We calculated the distance to the site's neighbours and density of states near the Fermi level for 10 point defects in crystals that contain aluminium with PBE in VASP. The results are given in the table.

```
crystal     crystal structure                                           defect  mean distance to neighbours (Å)  DOS within 0.4 eV of the Fermi level (states/eV per atom)
MgAl3B8                P6/mmm                                          3.12% C                            1.695                                                        0.1
CaAl2Si2                P-3m1                       Pb-doped, cell of 30 atoms                            2.734                                                        0.2
Hf2Ti2AlN3           P6_3/mmc                                           25% Zr                            2.287                                                        0.3
Al3Ru2                 I4/mmm                       Ga-doped, cell of 25 atoms                            2.817                                                        0.3
Al5Cu3                   Pmm2                                           20% Ga                            2.752                                                        0.3
TiTaAl4                  Amm2                                           25% Zr                            2.890                                                        0.4
AlNiAg                   I4mm                       Co-doped, cell of 27 atoms                            2.410                                                        0.4
AlNi                   P4/mmm  6.25% Fe, −1% biaxial strain in the (001) plane                            2.488                                                        0.5
Cr2AlC               P6_3/mmc                                           25% Ni                            1.997                                                        0.6
Ti2Al3Cu                   Cm                                         8.33% Zn                            2.793                                                        0.8
```

Comparing the columns for density of states near the Fermi level and distance to the site's neighbours revealed no clear tendency in either direction. In this set, the distance to the site's neighbours ranged from 1.695 Å for MgAl3B8 with 3.12% C to 2.890 Å for TiTaAl4 with 25% Zr.